# Calculated density and volume per atom for crystals of space group R-3m that contain oxygen

For 14 crystals of space group R-3m that contain oxygen we calculated the density and volume per atom with PBEsol in VASP 6.6.1, and the results are gathered in the table below. While the other values are calculated, the mean atomic mass is read off from the composition given by the formula.

```
crystal      density (g/cm³)  mean atomic mass (u)  volume per atom (Å³)
RbLaO2                   5.5                 64.09                19.289
RbYO2                    5.1                 51.59                16.730
Ba2TaSnO6                7.5                 67.03                14.938
RbScO2                   4.7                 40.61                14.431
La4Hf3TiO14              7.6                 61.95                13.564
BaSrMnWO6                7.2                 55.97                12.978
La4HfTi3O14              6.4                 50.08                12.962
SrMn4O8                  4.5                 33.49                12.452
SrGe2PbO6                7.9                 53.61                11.198
Ni3O2                    6.4                 41.62                10.794
Mg5Cd2O7                 5.2                 32.74                10.392
MgMn4O8                  4.6                 28.62                10.312
Mg3Zn2O5                 5.0                 28.37                 9.504
Li4Mn3NiO8               4.8                 23.70                 8.237
```

Looking at the volume per atom, the values span from 8.237 Å³ for Li4Mn3NiO8 to 19.289 Å³ for RbLaO2. Crystals with a larger volume per atom mostly have a higher mean atomic mass as well, although the trend is not strict. RbScO2 and SrGe2PbO6 break the pattern: RbScO2 has the larger volume per atom of the two (14.431 Å³ versus 11.198 Å³), and still its mean atomic mass (40.61 u) is lower than that of SrGe2PbO6 (53.61 u). A further exception is found in RbYO2 and La4Hf3TiO14, where RbYO2 has the larger volume per atom of the two (16.730 Å³ versus 13.564 Å³) while its mean atomic mass (51.59 u) is lower than that of La4Hf3TiO14 (61.95 u). The 3 crystals that contain rubidium have a mean volume per atom of 16.817 Å³, while the others average 11.576 Å³. A clean trend appears in the series RbScO2 14.431 Å³, RbYO2 16.730 Å³, RbLaO2 19.289 Å³: as one element is exchanged for the next one down its group, the volume per atom goes up at each step.